The table lists 19 crystals of two elements with their Poisson's ratio, transverse speed of sound and maximum zone-centre phonon frequency without LO shift, calculated with PBE in CP2K 2026.2.

```
crystal              Poisson's ratio  transverse speed of sound (km/s)  max. phonon at Γ, no LO shift (cm⁻¹)
ZrZn3 (Fm-3m)                 0.3737                              1.89                                199.59
AlPd (CsCl type)              0.3513                              2.59                                225.13
TaMo (CsCl type)              0.3458                              2.42                                219.88
TaC (zinc blende)             0.3347                              2.72                                623.17
Ni3Ge (Cu3Au type)            0.3034                              3.06                                288.69
ZnSe (wurtzite)               0.2975                              2.29                                201.97
ScBi (rock salt)              0.2755                              2.01                                181.84
CoSi (P2_13)                  0.2703                              4.17                                425.35
YSb (rock salt)               0.2551                              2.48                                158.48
SiSn (Imm2)                   0.2529                              2.65                                415.80
NiP2 (C2/c)                   0.2381                              3.91                                451.26
TiN (rock salt)               0.2231                              5.94                                505.72
TiC (rock salt)               0.2114                              6.13                                512.13
TaN (WC type)                 0.2089                              4.03                                531.50
Si3Ge (P-4m2)                 0.2012                              4.43                                483.09
Al2Fe (I4/mmm)                0.1968                              4.86                                455.18
LuAl2 (cubic Laves)           0.1964                              3.11                                407.86
FeSe2 (Pnnm)                  0.1896                              3.60                                305.77
SiC (R-3m)                    0.1635                              7.44                                873.92
```

The transverse speed of sound and the maximum zone-centre phonon frequency without LO shift tend to rise together: a higher transverse speed of sound usually means a higher maximum zone-centre phonon frequency without LO shift. The tendency does not hold for CoSi and TaC. Although CoSi has the higher transverse speed of sound, 4.17 km/s compared with 2.72 km/s, its maximum zone-centre phonon frequency without LO shift of 425.35 cm⁻¹ is lower than the 623.17 cm⁻¹ of TaC. Al2Fe and TaN also do not follow the rule. Judged by transverse speed of sound, Al2Fe ranks above TaN (4.86 km/s against 4.03 km/s), whereas its maximum zone-centre phonon frequency without LO shift is lower than that of TaN, at 455.18 cm⁻¹ compared with 531.50 cm⁻¹. Of all entries, SiC has the highest maximum zone-centre phonon frequency without LO shift (873.92 cm⁻¹) and YSb has the lowest (158.48 cm⁻¹).